# Films with (001) faces: calculated ionisation energy, electron affinity and minimum direct gap

The following data cover 12 films with (001) faces. For each crystal they give the ionisation energy, electron affinity and minimum direct gap, calculated with r2SCAN in the unnamed code.

| crystal | crystal structure | film | ionisation energy (eV) | electron affinity (eV) | minimum direct gap (eV) |
|---|---|---|---|---|---|
| CO2(001) | P4_12_12 | 9.9 Å | 9.4 | 3.2 | 6.44 |
| LiAgCl2(001) | – | 11 Å, Li at the surface | 5.7 | 3.1 | 3.85 |
| Mg5Zn2O7(001) | C2/m | 13.2 Å | 4.7 | 2.1 | 3.24 |
| HfO2(001) | rutile | 4.8 Å | 4.9 | 1.9 | 3.07 |
| TiO2(001) | rutile | 8.8 Å | 6.6 | 3.8 | 2.94 |
| LuGaO3(001) | C2/m | 6.0 Å | 6.6 | 4.1 | 2.55 |
| SiGe(001) | C2/c | 4.8 Å, H-capped | 5.1 | 2.9 | 2.22 |
| PbS(001) | rock salt | 12.0 Å | 4.7 | 2.9 | 1.79 |
| PbSe(001) | rock salt | 6.2 Å | 4.6 | 2.9 | 1.70 |
| Sr10H2N5F3(001) | – | 13 Å, H at the surface | 2.6 | 1.1 | 1.48 |
| SnO2(001) | Pbcn | 7.9 Å | 7.5 | 6.3 | 1.18 |
| Si(001) | Cmcm | 6.3 Å, H-capped | 4.6 | 3.7 | 0.98 |

At 9.4 eV, the ionisation energy of CO2(001) is the highest in the set. At 2.6 eV, that of Sr10H2N5F3(001) is the lowest. The data show a tendency for the ionisation energy and the electron affinity to move together. A crystal with a higher ionisation energy mostly has a larger electron affinity. A counterexample is found in SiGe(001) and Si(001). With 5.1 eV against 4.6 eV, SiGe(001) has the higher ionisation energy. With 2.9 eV against 3.7 eV, its electron affinity is still smaller than that of Si(001). The 6 crystals that contain oxygen have a mean ionisation energy of 6.6 eV. The remaining crystals average 4.5 eV.